### Calculated minimum direct gap and volume per atom of crystals of space group P-3m1

For 6 crystals of space group P-3m1, the minimum direct gap and volume per atom were calculated with LDA in VASP 6.6.1. The results follow. Mean atomic mass is determined by the formula and was not calculated.

| crystal | minimum direct gap (eV) | volume per atom (Å³) | mean atomic mass (u) |
|---|---|---|---|
| Mg3H4Se5 | 2.38 | 17.41 | 39.3 |
| In2Ge2O5 | 0.35 | 12.96 | 50.5 |
| Cs2HfF6 | 7.49 | 17.51 | 62.0 |
| Sn3Se2S4 | 0.86 | 22.69 | 71.4 |
| SrMg2Sb2 | 1.52 | 28.80 | 76.0 |
| Lu2O3 | 4.48 | 11.83 | 79.6 |

No clear relation between minimum direct gap and mean atomic mass is apparent in this table. Of all entries, Cs2HfF6 has the largest minimum direct gap, at 7.49 eV. In2Ge2O5 has the smallest, at 0.35 eV.